### Table of lattice parameter a and density for crystals of space group P-62m that contain boron

VASP 6.6.1 calculations at the PBEsol level gave the lattice parameter a and density of the 12 crystals of space group P-62m that contain boron listed here. Unlike the other columns, the mean atomic mass follows directly from the formula.

| crystal | a (Å) | density (g/cm³) | mean atomic mass (u) |
|---|---|---|---|
| Au6Si2B | 7.781 | 14.27 | 138.8 |
| LuRuB | 6.556 | 11.60 | 95.6 |
| HfCoB | 6.010 | 12.00 | 82.7 |
| TaFeB | 5.909 | 12.85 | 82.5 |
| HfFeB | 6.165 | 11.83 | 81.7 |
| Rb3Ta3B2O12 | 8.866 | 6.28 | 50.6 |
| Ti6Ga2B | 6.936 | 5.42 | 48.6 |
| Ni6Si2B | 6.078 | 7.76 | 46.6 |
| Fe6Si2B | 6.126 | 7.13 | 44.7 |
| K3Ta3B2O12 | 8.813 | 5.52 | 43.7 |
| Ti6Si2B | 6.727 | 4.58 | 39.4 |
| VFeB | 5.698 | 7.06 | 39.2 |

The highest density belongs to Au6Si2B, the lowest to Ti6Si2B. Where the density is higher, the mean atomic mass is mostly higher as well. One exception: VFeB has a higher density than Ti6Ga2B (7.06 g/cm³ against 5.42 g/cm³), while its mean atomic mass is lower (39.2 u against 48.6 u). The volume per atom of Ti6Ga2B, 14.9 Å³, exceeds that of VFeB, 9.2 Å³, by enough to outweigh the heavier atoms of Ti6Ga2B. This is why Ti6Ga2B is the less dense of the two.